Comparing outward shift of the neighbours, maximum shift of a host atom and maximum gap near the Fermi level in point defects in crystals that contain aluminium

Here we have 14 point defects in crystals that contain aluminium, and for each one the table lists the outward shift of the neighbours, maximum shift of a host atom and maximum gap near the Fermi level, all calculated with r2SCAN in the unnamed code.

| crystal | crystal structure | defect | mean outward shift of neighbours (Å) | max. shift of a host atom (Å) | max. gap near the Fermi level (eV) |
|---|---|---|---|---|---|
| AlGa3O6 | R3 | Ga-on-Al antisite, cell of 40 atoms | 0.1 | 0.064 | 4.1 |
| Na7Al3O8 | P-1 | Na vacancy (site 4 of 7), cell of 35 atoms | 0.2 | 0.307 | 3.5 |
| TaNbAl2O8 | Pnc2 | Al vacancy (site 2 of 2), cell of 47 atoms | 0.2 | 0.267 | 2.6 |
| MgAlInO4 | R3m | Al vacancy, cell of 27 atoms | 0.2 | 0.356 | 2.5 |
| Sc2AlGaO6 | Cm | O vacancy (next to 2 Al and 1 Sc), cell of 29 atoms | 0.2 | 0.498 | 2.1 |
| AlIn3P4 | P-43m | Al-on-In antisite, cell of 32 atoms | -0.1 | 0.145 | 1.7 |
| Al5Ga3AsP7 | R3m | Ga vacancy (site 2 of 3), cell of 47 atoms | -0.1 | 0.106 | 1.3 |
| AlGa2In3N6 | Cm | In-on-Ga antisite (site 2 of 2), cell of 36 atoms | 0.2 | 0.169 | 1.0 |
| AlGa2N3 | P6_3mc | Ga vacancy (site 2 of 2), cell of 47 atoms | 0.2 | 0.215 | 1.0 |
| InAlN2 | R3m | In vacancy, cell of 27 atoms | 0.0 | 0.196 | 0.8 |
| AlCuO2 | P6_3/mmc | Al-on-Cu antisite, −2.4% biaxial strain in the (0001) plane, cell of 32 atoms | 0.0 | 0.025 | 0.8 |
| ScAlN2 | P4/mmm | N vacancy (next to 4 Al and 2 Sc), cell of 31 atoms | 0.1 | 0.241 | 0.7 |
| AlGa2In3P6 | P31m | P-on-Ga antisite, cell of 36 atoms | 0.0 | 0.162 | 0.6 |
| Al3Ga4Sb7 | R3m | Sb-on-Ga antisite (site 4 of 4), cell of 42 atoms | 0.3 | 0.291 | 0.2 |

If we look down the maximum gap near the Fermi level column, the Ga-on-Al antisite in AlGa3O6 has the largest maximum gap near the Fermi level, 4.1 eV, while the Sb-on-Ga antisite in Al3Ga4Sb7 has the smallest maximum gap near the Fermi level, 0.2 eV. Sorting these crystals by maximum gap near the Fermi level tells us nothing clear about their maximum shift of a host atom. Here's one grouping: 6 crystals that contain oxygen, with a mean maximum gap near the Fermi level of 2.6 eV, and the others, with a mean of 0.9 eV.